Calculated values of maximum atomic spin moment and density of states near the Fermi level for 9 point defects in crystals that contain sulfur are collected in the table. All calculations used PBE and were run in GPAW 26.7.0.

\begin{tabular}{lrrrr}
\hline
crystal & crystal structure & defect & max. spin moment of an atom (μB) & DOS within 0.4 eV of the Fermi level (states/eV per atom) \\
\hline
MnGa2S4 & – & Cu-doped, sheet, cell of 28 atoms & 3.7 & 0.292 \\
In2FeS4 & spinel & Cr-doped, cell of 28 atoms & 3.2 & 0.440 \\
BaNiS2 & P4/nmm & 25\% Al & 0.7 & 0.452 \\
FeCo3S8 & R-3 & Cl-doped, cell of 24 atoms & 0.8 & 0.479 \\
V4GeS8 & F-43m & S vacancy (4-fold site), cell of 25 atoms & 1.1 & 0.493 \\
FeNiSb2S2 & Pm & Fe vacancy, cell of 23 atoms & 0.0 & 0.516 \\
MnS & rock salt & As-doped, cell of 32 atoms & 4.0 & 0.541 \\
Co9S8 & Fm-3m & S vacancy (4-fold site), cell of 33 atoms & 1.2 & 0.682 \\
ScS & R-3m & 25\% Ti, +3\% biaxial strain in the (111) plane & 0.9 & 0.697 \\
\hline
\end{tabular}

No consistent trend links the density of states near the Fermi level to the maximum atomic spin moment here. As-doped MnS has the largest maximum atomic spin moment in the table, at 4.0 μB, and the Fe vacancy in FeNiSb2S2 the smallest, at 0.0 μB.